**Calculated maximum shift of a host atom and outward shift of the neighbours for gallium vacancies in crystals that contain antimony**

The table lists the maximum shift of a host atom and outward shift of the neighbours of 19 gallium vacancies in crystals that contain antimony, calculated with PBEsol in VASP.

```json
[
  {"crystal": "Al2GaSb3", "crystal structure": "P3m1", "defect": "Ga vacancy, cell of 23 atoms", "max. shift of a host atom (Å)": 0.395, "mean outward shift of neighbours (Å)": -0.299},
  {"crystal": "Al5Ga3Sb4As4", "crystal structure": "P3m1", "defect": "Ga vacancy (site 3 of 3), cell of 47 atoms", "max. shift of a host atom (Å)": 0.859, "mean outward shift of neighbours (Å)": -0.259},
  {"crystal": "Al2Ga3Sb5", "crystal structure": "R3m", "defect": "Ga vacancy (site 2 of 3), cell of 29 atoms", "max. shift of a host atom (Å)": 0.357, "mean outward shift of neighbours (Å)": -0.351},
  {"crystal": "Ga5InSb4As2", "crystal structure": "P3m1", "defect": "Ga vacancy (site 4 of 5), cell of 35 atoms", "max. shift of a host atom (Å)": 0.503, "mean outward shift of neighbours (Å)": -0.362},
  {"crystal": "Al2Ga3SbAs4", "crystal structure": "R3m", "defect": "Ga vacancy (site 1 of 3), cell of 29 atoms", "max. shift of a host atom (Å)": 0.440, "mean outward shift of neighbours (Å)": -0.389},
  {"crystal": "Ga2SbAs", "crystal structure": "P-4m2", "defect": "Ga vacancy, cell of 31 atoms", "max. shift of a host atom (Å)": 0.487, "mean outward shift of neighbours (Å)": -0.336},
  {"crystal": "Al2Ga2SbAs2P", "crystal structure": "Fmm2", "defect": "Ga vacancy, cell of 31 atoms", "max. shift of a host atom (Å)": 0.626, "mean outward shift of neighbours (Å)": -0.268},
  {"crystal": "AlGa5Sb6", "crystal structure": "C222", "defect": "Ga vacancy (site 3 of 3), cell of 23 atoms", "max. shift of a host atom (Å)": 0.344, "mean outward shift of neighbours (Å)": -0.309},
  {"crystal": "Ga4InSb5", "crystal structure": "R3m", "defect": "Ga vacancy (site 4 of 4), cell of 29 atoms", "max. shift of a host atom (Å)": 1.969, "mean outward shift of neighbours (Å)": -0.491},
  {"crystal": "Ga2InSb3", "crystal structure": "I-4m2", "defect": "Ga vacancy, cell of 29 atoms", "max. shift of a host atom (Å)": 0.453, "mean outward shift of neighbours (Å)": -0.384},
  {"crystal": "AlGa4Sb5", "crystal structure": "R3m", "defect": "Ga vacancy (site 2 of 4), cell of 29 atoms", "max. shift of a host atom (Å)": 0.401, "mean outward shift of neighbours (Å)": -0.341},
  {"crystal": "Ga2SbP", "crystal structure": "P3m1", "defect": "Ga vacancy (next to 3 P and 1 Sb), cell of 35 atoms", "max. shift of a host atom (Å)": 0.523, "mean outward shift of neighbours (Å)": -0.188},
  {"crystal": "Ga3In4Sb3As4", "crystal structure": "Cm", "defect": "Ga vacancy (site 2 of 3), cell of 27 atoms", "max. shift of a host atom (Å)": 0.640, "mean outward shift of neighbours (Å)": -0.301},
  {"crystal": "AlGa3Sb3As", "crystal structure": "R3m", "defect": "Ga vacancy (site 2 of 3), −1.5% biaxial strain in the (0001) plane, cell of 31 atoms", "max. shift of a host atom (Å)": 0.377, "mean outward shift of neighbours (Å)": -0.377},
  {"crystal": "Ga2InSb2P", "crystal structure": "Imm2", "defect": "Ga vacancy (next to 2 P and 2 Sb), cell of 29 atoms", "max. shift of a host atom (Å)": 0.485, "mean outward shift of neighbours (Å)": -0.241},
  {"crystal": "Ga4SbAs3", "crystal structure": "P3m1", "defect": "Ga vacancy (site 4 of 4), cell of 31 atoms", "max. shift of a host atom (Å)": 0.412, "mean outward shift of neighbours (Å)": -0.373},
  {"crystal": "Ga3Sb2As", "crystal structure": "I-4m2", "defect": "Ga vacancy (next to 4 Sb), cell of 29 atoms", "max. shift of a host atom (Å)": 0.427, "mean outward shift of neighbours (Å)": -0.420},
  {"crystal": "Ga6Sb3As2P", "crystal structure": "Pm", "defect": "Ga vacancy (site 4 of 6), cell of 23 atoms", "max. shift of a host atom (Å)": 0.296, "mean outward shift of neighbours (Å)": -0.149},
  {"crystal": "GaIn3Sb3P", "crystal structure": "Amm2", "defect": "Ga vacancy, cell of 31 atoms", "max. shift of a host atom (Å)": 0.505, "mean outward shift of neighbours (Å)": -0.414}
]
```

No clear trend links the maximum shift of a host atom to the outward shift of the neighbours across these crystals. The Ga vacancy in Ga4InSb5 has the largest maximum shift of a host atom in the table, 1.969 Å, and the Ga vacancy in Ga6Sb3As2P has the smallest maximum shift of a host atom, 0.296 Å.